# Change in volume per atom and distance to the site's neighbours of indium-doped crystals

Here we look at 15 indium-doped crystals. For each one, PBEsol calculations in the unnamed plane-wave code gave the change in volume per atom and distance to the site's neighbours shown in the table.

| crystal | crystal structure | defect | change in volume (%) | mean distance to neighbours (Å) |
|---|---|---|---|---|
| Si2N2O | Cmc2_1 | In-doped, cell of 40 atoms | 3.0 | 2.04 |
| Cu2ZnSnSe4 | I-42m | In-doped, cell of 40 atoms | 2.9 | 2.61 |
| PdS | P4_2/m | In-doped, cell of 32 atoms | 2.3 | 2.57 |
| HfTiGa4 | I-4m2 | In-doped, cell of 24 atoms | 1.8 | 2.87 |
| Ti5Ga4 | P6_3/mcm | In-doped, cell of 36 atoms | 1.5 | 2.89 |
| Cu2HgSiTe4 | I-42m | In-doped, cell of 40 atoms | 1.3 | 2.77 |
| Ta2GaC | P6_3/mmc | In-doped, cell of 32 atoms | 1.2 | 2.98 |
| Sc2GeTe2Se2 | Imm2 | In-doped, cell of 35 atoms | 1.1 | 2.91 |
| PbTiO3 | P4mm | In-doped, cell of 30 atoms | 1.1 | 2.56 |
| NaAg2 | P6/mmm | In-doped, cell of 27 atoms | 1.0 | 3.03 |
| MgSe | rock salt | In-doped, cell of 54 atoms | 1.0 | 2.79 |
| SiGe3 | P-4m2 | In-doped, cell of 64 atoms | 0.9 | 2.56 |
| Si | I4_1/amd | In-doped, +1% biaxial strain in the (001) plane, cell of 54 atoms | 0.4 | 2.52 |
| ZrTiSn2 | Pmn2_1 | In-doped, cell of 32 atoms | 0.0 | 2.99 |
| Pd5SnP | P4/mmm | In-doped, cell of 28 atoms | -0.2 | 2.83 |

Compare the distance to the site's neighbours and change in volume per atom columns: no clear pattern links them.